## Calculated lattice parameter c and mean nearest-neighbour distance of crystals of space group Pnnm that contain antimony

The following table summarises the lattice parameter c and mean nearest-neighbour distance obtained so far for 6 crystals of space group Pnnm that contain antimony. Every value comes from a calculation with PET-OMat-S, run in UPET.

| crystal | c (Å) | mean nearest-neighbour distance (Å) |
|---|---|---|
| NiSb2 | 3.8377 | 2.56 |
| CoSb2 | 3.3796 | 2.55 |
| FeSb2 | 3.2774 | 2.57 |
| WSb2 | 3.1046 | 2.76 |
| RuSb2 | 3.2427 | 2.65 |
| OsSb2 | 3.2819 | 2.65 |

The table suggests that a larger mean nearest-neighbour distance goes, more often than not, with a smaller lattice parameter c. Against this trend, NiSb2 combines a larger mean nearest-neighbour distance than CoSb2 (2.56 Å versus 2.55 Å) with a lattice parameter c that is larger (3.8377 Å versus 3.3796 Å). Of all the entries, NiSb2 shows the largest lattice parameter c, namely 3.8377 Å, and WSb2 the smallest, namely 3.1046 Å.